Calculations with PBEsol in VASP 6.6.1 provided the density and volume per atom of the 18 crystals that contain selenium listed here.

```
crystal        structure  density (g/cm³)  volume per atom (Å³)
InAuTeSe            P4mm            9.031                 23.83
CdPb3Te3Se        P4/mmm            8.068                 30.77
RhSe2               Pa-3            8.058                 17.92
Ge2Pb3Se5           R-3m            7.563                 25.51
ScGaTl2Se4          P2/m            7.075                 24.62
AlGaAu2Se4           I-4            6.971                 24.01
LaLuSe3             C2/m            6.737                 27.15
Ag2HgGeTe3Se          Cm            6.629                 29.77
Zn2BeHgTe2Se2       Pmm2            6.273                 24.93
LaNbSe4            P-4m2            6.062                 25.00
Cd4TeSe3            P3m1            5.693                 29.69
Cu3AsSe4            Amm2            5.684                 21.23
Pr3BePSe4          P-43m            5.435                 26.43
MnSe              Cmc2_1            4.802                 23.15
Zr2Ti2SeS7            Cm            3.837                 20.97
Mg5Zn3TeSeS6          Cm            3.268                 22.76
CsLiMoSe4          F-43m            2.855                 45.85
K5LiSe3            P-62m            2.347                 34.54
```

Within this set, knowing the density of a crystal says little about its volume per atom. The density in g/cm³ is 1.6605 times the ratio of the mean atomic mass, in u, to the volume per atom, in Å³. Although the density of CdPb3Te3Se (8.068 g/cm³) is close to that of RhSe2 (8.058 g/cm³), their volume per atom differs clearly: 30.77 Å³ against 17.92 Å³. InAuTeSe shows the highest density in the table, 9.031 g/cm³, while K5LiSe3 shows the lowest, 2.347 g/cm³.